# Volume per atom, minimum direct gap and density for a set of crystals of space group Cc

The table lists volume per atom, minimum direct gap and density for 10 crystals of space group Cc. All values were calculated with PBEsol in VASP.

| crystal | volume per atom (Å³) | minimum direct gap (eV) | density (g/cm³) |
|---|---|---|---|
| HfSi2N4 | 10.59 | 2.013 | 6.513 |
| Zr2N2O | 12.70 | 2.000 | 5.924 |
| GaSbSe3 | 26.74 | 0.846 | 5.321 |
| Ga2TeSeS | 26.57 | 1.826 | 4.725 |
| BaPI | 34.85 | 0.250 | 4.689 |
| Al2GaSb3 | 29.08 | 0.895 | 4.653 |
| Sr2SeSO2 | 20.91 | 1.117 | 4.213 |
| AsNO | 15.15 | 3.044 | 3.834 |
| ZnP2O6 | 13.44 | 4.838 | 3.066 |
| RbAlPBr | 31.15 | 1.967 | 2.976 |

The largest minimum direct gap belongs to ZnP2O6. The smallest belongs to BaPI. Sorting by the volume per atom roughly sorts the crystals by the minimum direct gap in reverse. The tendency does not hold for AsNO and Zr2N2O. AsNO has a larger volume per atom (15.15 Å³ vs. 12.70 Å³). Its minimum direct gap is nonetheless larger (3.044 eV vs. 2.000 eV). ZnP2O6 and HfSi2N4 form one more exception. ZnP2O6 has the larger volume per atom of the two, 13.44 Å³ against 10.59 Å³. Its minimum direct gap is larger all the same, 4.838 eV against 2.013 eV.